Overview of point defects in crystals that contain barium with calculated change in volume per atom and distance to the site's neighbours

This table gives calculated values, not measured ones: the change in volume per atom and distance to the site's neighbours of 11 point defects in crystals that contain barium, obtained with r2SCAN in VASP 6.6.1.

| crystal | crystal structure | defect | change in volume (%) | mean distance to neighbours (Å) |
|---|---|---|---|---|
| Ba6Ni5O15 | R32 | Ag-doped, cell of 26 atoms | 3.8 | 2.1714 |
| BaCu2As2 | I4/mmm | Sb-doped, cell of 25 atoms | 1.7 | 2.6491 |
| BaPt | NiAs type | 6.25% Al | 1.6 | 2.5092 |
| BaClF | P4/nmm | 25% O | 1.2 | 2.6768 |
| BaPt5 | P6/mmm | 6.67% Ag | 0.6 | 2.7593 |
| K3BaSe2Cl | P4/mmm | S-doped, cell of 28 atoms | 0.0 | 3.1219 |
| BaAgAs | P6_3/mmc | S-doped, cell of 24 atoms | -0.4 | 2.7598 |
| BaAl4 | I4/mmm | 11.1% K | -0.4 | 3.5482 |
| Ba2TaGaO6 | Fm-3m | Na-doped, cell of 40 atoms | -1.0 | 2.8451 |
| BaFe2AsP | I4mm | Sr-doped, cell of 25 atoms | -1.3 | 3.6285 |
| Ba2MnMoO6 | Fm-3m | 12.5% Rb | -1.7 | 2.9239 |

- Ba2MnMoO6 with 12.5% Rb marks the lower end of the change in volume per atom values with -1.7 %, and Ag-doped Ba6Ni5O15 the upper end with 3.8 %.
- Where the change in volume per atom is larger, the distance to the site's neighbours is mostly smaller.
- Counter to this tendency, the distance to the site's neighbours of S-doped K3BaSe2Cl (3.1219 Å) is larger than that of Na-doped Ba2TaGaO6 (2.8451 Å), even though the change in volume per atom of S-doped K3BaSe2Cl is larger (0.0 % vs -1.0 %).
- Another exception involves BaAl4 with 11.1% K and Ba2MnMoO6 with 12.5% Rb. The change in volume per atom of BaAl4 with 11.1% K is larger than that of Ba2MnMoO6 with 12.5% Rb, at -0.4 % versus -1.7 %, but its distance to the site's neighbours of 3.5482 Å is larger than the 2.9239 Å of Ba2MnMoO6 with 12.5% Rb.